The table below lists the elastic constant C12, elastic constant C33 and elastic constant C44 of 12 crystals of space group P3m1 that contain nitrogen, all calculated with MACE-MPA-0 in MACE.

| crystal | C12 (GPa) | C33 (GPa) | C44 (GPa) |
|---|---|---|---|
| NbMo7N8 | 245.05 | 794.88 | 170.55 |
| ZrHfAlN3 | 164.18 | 412.55 | 103.06 |
| NbV5C3N3 | 229.26 | 486.90 | 94.45 |
| Ga3AlN4 | 107.82 | 353.18 | 85.57 |
| Nb3CrMoN5 | 220.68 | 722.64 | 83.04 |
| Al2InN3 | 112.00 | 375.76 | 71.18 |
| AlBAsN | 78.28 | 275.31 | 58.86 |
| MgGeN2 | 83.29 | 266.52 | 53.97 |
| MgSnN2 | 98.30 | 181.71 | 50.38 |
| TaNb4CrN6 | 215.61 | 673.36 | 34.79 |
| HfWN | 136.28 | 389.52 | 31.89 |
| MgSiN2 | 88.96 | 326.77 | 25.19 |

On the whole, the elastic constant C12 rises along with the elastic constant C33: where the elastic constant C33 is higher, the elastic constant C12 is usually higher too. Contrary to this tendency, AlBAsN has a higher elastic constant C33 than MgSnN2 (275.31 GPa against 181.71 GPa), while its elastic constant C12 is lower (78.28 GPa against 98.30 GPa).

Keep in mind that these calculations say nothing about whether every crystal here can be made, and some are known only on paper.